# Listing of gap between filled and empty levels and maximum atomic spin moment for point defects in crystals that contain lanthanum

Below are 11 point defects in crystals that contain lanthanum with their gap between filled and empty levels and maximum atomic spin moment, each calculated in VASP 6.6.1 using HSE06. The crystal structures come from an earlier relaxation with PBEsol.

| crystal | crystal structure | defect | gap between filled and empty levels (eV) | max. spin moment of an atom (μB) |
|---|---|---|---|---|
| LaYO3 | P3m1 | 25% Ca | 0.00 | 0.27 |
| La2SO2 | P-3m1 | 25% As, +3% biaxial strain in the (0001) plane | 0.70 | 0.35 |
| LaSO | Cmce | 25% N | 0.81 | 0.42 |
| LaAuO2 | R-3m | 25% Ni | 1.39 | 0.98 |
| LaAlO3 | R-3c | Ta-doped, cell of 40 atoms | 1.41 | 1.40 |
| La2Br3Cl3 | Pm | 16.7% Se | 1.54 | 0.51 |
| La2TaNbO8 | C2 | As-doped, cell of 24 atoms | 1.57 | 0.37 |
| LaYSc2O6 | R3 | Sc vacancy (site 1 of 2), cell of 29 atoms | 1.63 | 0.53 |
| BaLa2MnS5 | I4/mcm | Lu-doped, cell of 36 atoms | 1.74 | 4.27 |
| La2O3 | P-3m1 | N-doped, +1.5% biaxial strain in the (0001) plane, cell of 30 atoms | 2.07 | 0.56 |
| La3FeO6 | R3 | 16.7% N | 2.39 | 3.42 |

A larger gap between filled and empty levels mostly goes with a larger maximum atomic spin moment. Not every pair follows the rule. The gap between filled and empty levels of As-doped La2TaNbO8 is larger than that of LaAuO2 with 25% Ni, 1.57 eV against 1.39 eV, yet its maximum atomic spin moment, 0.37 μB, is smaller than that of LaAuO2 with 25% Ni, 0.98 μB.

Compare also the Sc vacancy in LaYSc2O6 with Ta-doped LaAlO3: the larger gap between filled and empty levels belongs to the Sc vacancy in LaYSc2O6 at 1.63 eV, against 1.41 eV for Ta-doped LaAlO3, yet the Sc vacancy in LaYSc2O6 has the smaller maximum atomic spin moment, 0.53 μB against 1.40 μB. Of all entries, LaYO3 with 25% Ca shows the smallest maximum atomic spin moment, 0.27 μB, and Lu-doped BaLa2MnS5 the largest maximum atomic spin moment, 4.27 μB.